Using GPAW, the degree of spin polarisation near the Fermi level and density of states near the Fermi level of 14 crystals that contain cobalt were calculated with PBE. The results are set out in the table below. The crystal structures had been relaxed beforehand with another method, PBEsol. The mean atomic mass is not a result of the calculations. It follows directly from the chemical formula. Calculations of this kind do not show whether all of these crystals can actually be made, and some of them exist only on paper.

| crystal | structure | degree of spin polarisation (%) | DOS within 0.2 eV of the Fermi level (states/eV per atom) | mean atomic mass (u) |
|---|---|---|---|---|
| MnCo2Ni4Pt | Pmm2 | 19 | 1.5 | 75.33 |
| CoCu3 | Pmm2 | 55 | 0.8 | 62.39 |
| FeCoPdRh | Pmmm | 25 | 1.0 | 81.03 |
| TiTaAl3Co | Amm2 | 22 | 0.7 | 61.45 |
| HfCo2 | cubic Laves | 4 | 1.3 | 98.79 |
| Co2PtSi3 | P4/mmm | 43 | 0.7 | 66.20 |
| Co3Pd | Fm-3m | 74 | 1.0 | 70.80 |
| Co3Cu3Sn2 | Pmm2 | 42 | 0.9 | 75.61 |
| CoCu | Pmm2 | 68 | 1.1 | 61.24 |
| MgCoO2 | R-3m | 100 | 0.6 | 28.81 |
| FeCoCuPd | Pmmm | 63 | 0.8 | 71.19 |
| CoAg | R-3m | 72 | 1.0 | 83.40 |
| AlCo2Ir | P4/mmm | 5 | 1.2 | 84.27 |
| FeCoNi2 | Heusler | 81 | 1.7 | 58.04 |

On the whole, the degree of spin polarisation near the Fermi level is lower where the mean atomic mass is higher, though the tendency is not without exceptions. The tendency has exceptions. One is CoAg, which has a higher mean atomic mass than TiTaAl3Co (83.40 u against 61.45 u) but a degree of spin polarisation near the Fermi level of 72 %, higher than the 22 % of TiTaAl3Co. No crystal in the table exceeds MgCoO2 in degree of spin polarisation near the Fermi level, which reaches 100 % there, and none falls below HfCo2, at 4 %.